18 point defects in crystals that contain oxygen, each with its distance to the site's neighbours and maximum gap near the Fermi level. The numbers come from my r2SCAN calculations in the unnamed code.

```
crystal    crystal structure                      defect  mean distance to neighbours (Å)  max. gap near the Fermi level (eV)
SrWO4                 I4_1/a                      10% Lu                             2.38                               4.626
MgBe3O4                I-42m  Cu-doped, cell of 64 atoms                             1.91                               4.396
Mg2SiSnO6                 R3   B-doped, cell of 40 atoms                             2.18                               3.771
Li2AlGaO4             C222_1  Cd-doped, cell of 32 atoms                             2.26                               3.752
TaBiO4                   P-1  Sb-doped, cell of 24 atoms                             2.46                               3.295
CaSnO3                   R-3  Pb-doped, cell of 40 atoms                             2.19                               3.169
Sr2SnO4                 Cmce  Pb-doped, cell of 28 atoms                             2.15                               2.969
BaTiO3                   R3m                    7.14% Si                             2.03                               2.817
TiO2                I4_1/amd   H-doped, cell of 30 atoms                             2.05                               2.693
BiVO4               I4_1/amd                       25% W                             1.78                               2.691
Si3GeO8                 C2/m                     12.5% F                             1.96                               2.644
Ta2O5                   Cmmm                       20% H                             1.86                               2.641
CuScO2              P6_3/mmc                     6.25% P                             2.13                               1.670
SrBi2O6                P-31m  Ti-doped, cell of 27 atoms                             1.97                               1.639
KTaO3       cubic perovskite                     8.33% N                             2.03                               1.577
Lu4S5O                    C2                       5% As                             2.82                               1.263
CdSnO3                  Pnma                    12.5% Bi                             2.18                               1.150
GaAgO2                Pna2_1  Se-doped, cell of 32 atoms                             2.37                               0.234
```

Of all entries, Lu4S5O with 5% As has the largest distance to the site's neighbours (2.82 Å) and BiVO4 with 25% W the smallest (1.78 Å). There is no obvious link between the distance to the site's neighbours and the maximum gap near the Fermi level in these data. For SrWO4 with 10% Lu and Se-doped GaAgO2 the distance to the site's neighbours is almost equal (2.38 Å, 2.37 Å). Their maximum gaps near the Fermi level differ clearly, 4.626 eV and 0.234 eV.